The table below lists the minimum direct gap, mean nearest-neighbour distance and density of 15 crystals that contain tellurium, all of which were calculated with PBE+D3(BJ) in GPAW 26.7.0.

| crystal | structure | minimum direct gap (eV) | mean nearest-neighbour distance (Å) | density (g/cm³) |
|---|---|---|---|---|
| Na4SrTe2F2 | P4/mmm | 0.8 | 2.61 | 2.960 |
| MgTe | wurtzite | 2.6 | 2.77 | 3.833 |
| TeI2 | rutile | 0.7 | 3.00 | 4.556 |
| Ga6TeSe3S2 | P321 | 1.0 | 2.44 | 4.761 |
| Ga8Te3Se3S2 | Pm | 0.5 | 2.47 | 4.976 |
| Zn2TeS | R3m | 0.4 | 2.41 | 5.120 |
| Zn2TeSe | P-4m2 | 1.0 | 2.51 | 5.543 |
| Cd2TeSe | R3m | 0.3 | 2.69 | 5.726 |
| ZnTe | wurtzite | 1.4 | 2.63 | 5.729 |
| ZnPbTe2 | P-6m2 | 0.6 | 2.78 | 6.071 |
| ZrHfTeO3 | Pmm2 | 1.2 | 2.18 | 6.979 |
| VReTeS3 | Pmn2_1 | 0.7 | 2.40 | 7.006 |
| BiSbTeSe2 | C2/m | 0.2 | 2.88 | 7.096 |
| WMo3TeSe7 | P3m1 | 1.2 | 2.54 | 7.887 |
| WMoTe4 | P-6m2 | 1.0 | 2.71 | 9.104 |

The minimum direct gap ranges from 0.2 eV for BiSbTeSe2 up to 2.6 eV for MgTe. The minimum direct gap and the mean nearest-neighbour distance do not appear to be connected in any clear way for these crystals.